Listed here are 9 crystals of space group P3m1 with their volume per atom and density. The values were calculated with rVV10, using the unnamed code.

```
crystal	volume per atom (Å³)	density (g/cm³)
Si2GeSn	24.931	4.1
Ga2AsI	32.555	4.4
SiGe3C2	16.089	4.6
GaIn3Se3S	28.691	4.9
Ge2As2Te5	29.229	5.9
WSnSeS3	22.084	6.0
GeSn4C3	19.710	6.1
Pb2Te5SeC	30.236	7.0
PtReW2S8	18.923	7.4
```

At one end of the range stands Ga2AsI, with a volume per atom of 32.555 Å³. At the other stands SiGe3C2, with 16.089 Å³. The values give no sign of a systematic link between the density and the volume per atom. The relation used throughout is that density equals mean atomic mass divided by volume per atom. For mass in u and volume in Å³, multiplication by 1.6605 yields g/cm³. Although the density of Ge2As2Te5 (5.9 g/cm³) is close to that of WSnSeS3 (6.0 g/cm³), the volume per atom is 29.229 Å³ for the one and 22.084 Å³ for the other.